Density of states near the Fermi level, volume per atom and elastic constant C44 across a set of crystals of two elements

In VASP 6.6.1, with optB88-vdW, the density of states near the Fermi level, volume per atom and elastic constant C44 were calculated for 13 crystals of two elements, and the table reports the results.

```
crystal,structure,DOS within 0.2 eV of the Fermi level (states/eV per atom),volume per atom (Å³),C44 (GPa)
LaBi,rock salt,0.12,36.59,16.73
YBi,rock salt,0.15,31.49,21.39
GeSn,zinc blende,0.07,30.20,34.35
ScBi,rock salt,0.19,27.18,22.24
ScCu,CsCl type,0.69,17.02,48.20
HfIr3,Cu3Au type,0.72,15.65,201.66
TaC,zinc blende,0.37,14.13,86.60
FeIr3,Cu3Au type,1.33,14.08,187.11
MnRh,CsCl type,0.85,13.83,100.86
CoSi2,fluorite,0.35,12.91,79.72
TiNi3,Cu3Au type,0.62,11.67,106.35
Co3W,Cu3Au type,0.70,11.56,186.76
ScN,rock salt,0.02,11.43,167.48
```

Among these crystals, HfIr3 has the highest elastic constant C44, at 201.66 GPa, while LaBi has the lowest, at 16.73 GPa. The volume per atom and the elastic constant C44 tend to move in opposite directions: crystals with a larger volume per atom mostly show a lower elastic constant C44.

The tendency does not hold for HfIr3 and CoSi2. Of the two, HfIr3 has the larger volume per atom (15.65 Å³ against 12.91 Å³), while its elastic constant C44 is higher: 201.66 GPa against 79.72 GPa. A further case runs counter to this pattern. Of the two, FeIr3 has the larger volume per atom (14.08 Å³, against 11.67 Å³ for TiNi3), and still its elastic constant C44 is higher, with 187.11 GPa compared with 106.35 GPa. On average, the elastic constant C44 is 170.47 GPa for the 4 crystals that belong to the Cu3Au type and 64.17 GPa for the rest.